For 16 point defects in crystals that contain titanium, the table lists maximum shift of a host atom, outward shift of the neighbours and defect formation energy as calculated at the PBEsol level in VASP 6.6.1.

| crystal | crystal structure | defect | max. shift of a host atom (Å) | mean outward shift of neighbours (Å) | defect formation energy (eV) |
|---|---|---|---|---|---|
| TiGe2SnO8 | Cmmm | Sn-on-Ge antisite, cell of 24 atoms | 0.148 | 0.114 | 0.298 |
| ZrHf2TiO8 | P-42m | Hf vacancy, cell of 23 atoms | 0.285 | 0.237 | 17.289 |
| TiVO4 | Cmmm | O vacancy (next to 2 Ti and 1 V), cell of 23 atoms | 0.301 | 0.274 | 4.282 |
| TiNbH4 | R-3m | Ti vacancy, cell of 23 atoms | 0.092 | −0.033 | 2.520 |
| NaTi2O4 | spinel | Ti vacancy, cell of 27 atoms | 0.416 | 0.257 | 3.397 |
| ZrTi3O8 | Pm | O vacancy (site 3 of 8), cell of 23 atoms | 0.346 | −0.096 | 6.263 |
| Hf2TiNbN4 | Pmmm | Ti-on-Nb antisite, cell of 32 atoms | 0.059 | −0.050 | −1.309 |
| Ti2CN | Pmmn | C-on-N antisite, cell of 32 atoms | 0.016 | −0.008 | 2.087 |
| TiO2 | Pbcn | O vacancy, cell of 23 atoms | 0.266 | 0.111 | 5.501 |
| HfTi3O8 | Cmmm | O vacancy (site 2 of 3), cell of 23 atoms | 0.455 | 0.347 | 5.190 |
| Ti2NbWO8 | Cmmm | O vacancy (next to 1 Nb and 2 Ti), cell of 23 atoms | 0.358 | 0.318 | 6.032 |
| HfTiCN | R3m | N-on-C antisite, cell of 28 atoms | 0.024 | 0.012 | −2.038 |
| Zr2HfTiN4 | Pmm2 | Zr vacancy (site 2 of 2), cell of 31 atoms | 0.085 | 0.022 | 3.601 |
| ZrTi3Si8 | Amm2 | Ti vacancy (site 1 of 2), cell of 35 atoms | 0.174 | −0.096 | 3.115 |
| ZrTiN2 | R-3m | Ti-on-Zr antisite, cell of 28 atoms | 0.053 | −0.053 | 0.111 |
| TiSiC2 | P3m1 | Ti-on-Si antisite (site 2 of 2), −1.5% biaxial strain in the (0001) plane, cell of 32 atoms | 0.105 | 0.100 | 0.654 |

I see a general tendency for maximum shift of a host atom and defect formation energy to increase together. The Ti vacancy in NaTi2O4 goes against this. Its maximum shift of a host atom is larger than that of the Hf vacancy in ZrHf2TiO8 (0.416 Å against 0.285 Å), yet its defect formation energy is lower (3.397 eV against 17.289 eV). Of all entries, the Hf vacancy in ZrHf2TiO8 shows the highest defect formation energy (17.289 eV) and the N-on-C antisite in HfTiCN the lowest (−2.038 eV). Taking only the 8 crystals that contain oxygen, the mean defect formation energy is 6.032 eV, compared with 1.093 eV for all other entries. Each defect is neutral, and its energy assumes that atoms are exchanged with the pure elements.